Listed are 11 point defects in crystals that contain rubidium with their distance to the site's neighbours and change in volume per atom, as calculated by MACE-MPA-0 in MACE 0.3.16.

```
crystal      crystal structure                                         defect  mean distance to neighbours (Å)  change in volume (%)
Rb3Cr2Cl9             P6_3/mmc                     Se-doped, cell of 28 atoms                            2.464                  1.64
RbCl                      R-3m  25% Ba, +1% biaxial strain in the (111) plane                            3.485                  1.38
Rb3CuO2                 P2_1/c                     Ba-doped, cell of 24 atoms                            2.634                  0.97
Rb2PtC2                  P-3m1                      B-doped, cell of 30 atoms                            1.376                  0.92
RbLuO2                    R-3m                                       14.3% Hf                            2.142                  0.48
Rb2Al2As2O7               Imm2                                        7.14% N                            1.806                  0.35
RbC8                    P6/mmm                                        4.17% N                            1.423                 −0.23
RbKH2                   P4/mmm                     Sr-doped, cell of 32 atoms                            2.583                 −0.55
RbH                  rock salt                     Ba-doped, cell of 54 atoms                            2.726                 −0.73
CsRbH2                  P4/mmm                      K-doped, cell of 32 atoms                            3.154                 −2.09
RbTlO                   P4/nmm                      P-doped, cell of 24 atoms                            2.757                 −5.89
```

The distance to the site's neighbours is largest for RbCl with 25% Ba, with 3.485 Å, and smallest for B-doped Rb2PtC2, with 1.376 Å. The change in volume per atom and the distance to the site's neighbours do not appear to be related in any clear way here.